## Substitution energy and change in volume per atom of point defects in crystals that contain oxygen

The substitution energy and change in volume per atom of 13 point defects in crystals that contain oxygen are tabulated below. I obtained them from calculations with PET-OMat-S, carried out in UPET.

<table>
<tr><th>crystal</th><th>crystal structure</th><th>defect</th><th>substitution energy (eV)</th><th>change in volume (%)</th></tr>
<tr><td>Zr3HfO8</td><td>P-4m2</td><td>Y-doped, cell of 48 atoms</td><td>1.209</td><td>1.22</td></tr>
<tr><td>YCuO2</td><td>R-3m</td><td>Pb-doped, cell of 28 atoms</td><td>0.852</td><td>1.61</td></tr>
<tr><td>ZnO</td><td>wurtzite</td><td>Se-doped, cell of 36 atoms</td><td>4.305</td><td>2.47</td></tr>
<tr><td>HfGeO4</td><td>I4_1/a</td><td>Nb-doped, cell of 24 atoms</td><td>3.880</td><td>-0.52</td></tr>
<tr><td>CdSnO3</td><td>R32</td><td>Bi-doped, cell of 30 atoms</td><td>2.001</td><td>2.08</td></tr>
<tr><td>CdSn5O6</td><td>Pmm2</td><td>Sb-doped, cell of 24 atoms</td><td>0.491</td><td>-0.06</td></tr>
<tr><td>SrTi2PbO6</td><td>P4mm</td><td>Sc-doped, cell of 40 atoms</td><td>-0.196</td><td>4.10</td></tr>
<tr><td>BPO4</td><td>I-4</td><td>Si-doped, cell of 30 atoms</td><td>1.277</td><td>5.59</td></tr>
<tr><td>MgZnO2</td><td>P-4m2</td><td>Ag-doped, cell of 32 atoms</td><td>6.093</td><td>1.94</td></tr>
<tr><td>Na6BrClO2</td><td>Fm-3m</td><td>I-doped, cell of 40 atoms</td><td>0.733</td><td>1.14</td></tr>
<tr><td>SrHfO3</td><td>Pnma</td><td>Zr-doped, cell of 40 atoms</td><td>0.447</td><td>0.26</td></tr>
<tr><td>ScGaIn2O6</td><td>R3</td><td>Cd-doped, cell of 40 atoms</td><td>2.851</td><td>2.70</td></tr>
<tr><td>Y2Si2O7</td><td>C2/m</td><td>Ge-doped, cell of 33 atoms</td><td>3.563</td><td>1.42</td></tr>
</table>

There is no consistent pattern linking change in volume per atom to substitution energy among these entries. I treat the defects as neutral, with energies for exchanging atoms with the pure elements.